The table lists 10 crystals of two elements. For each one it gives the bulk modulus and Fermi velocity. All values were calculated with HSE06 in the unnamed plane-wave code.

\begin{tabular}{lrrr}
\hline
crystal & structure & bulk modulus (GPa) & mean Fermi velocity (×10⁵ m/s) \\
\hline
GaAs & rock salt & 84 & 9.98 \\
CuAg & WC type & 102 & 14.05 \\
PtPb & NiAs type & 112 & 11.18 \\
RhPb & NiAs type & 128 & 10.06 \\
TaNb3 & Fm-3m & 187 & 6.51 \\
Cu2Ir & CdI2 type & 205 & 5.44 \\
VMo & CsCl type & 251 & 7.98 \\
NbMo3 & Immm & 261 & 8.73 \\
VMo3 & Fm-3m & 272 & 8.13 \\
CoW & Pmma & 317 & 5.07 \\
\hline
\end{tabular}

CoW has the highest bulk modulus in the table, at 317 GPa. GaAs has the lowest, at 84 GPa. Crystals with a higher Fermi velocity mostly have a lower bulk modulus. The rule is not strict, though. The tendency does not hold for NbMo3 and TaNb3. With 8.73 ×10⁵ m/s against 6.51 ×10⁵ m/s, NbMo3 has the higher Fermi velocity, but with 261 GPa against 187 GPa, its bulk modulus is higher. The 3 crystals that contain molybdenum have a mean bulk modulus of 261 GPa. The others average 162 GPa.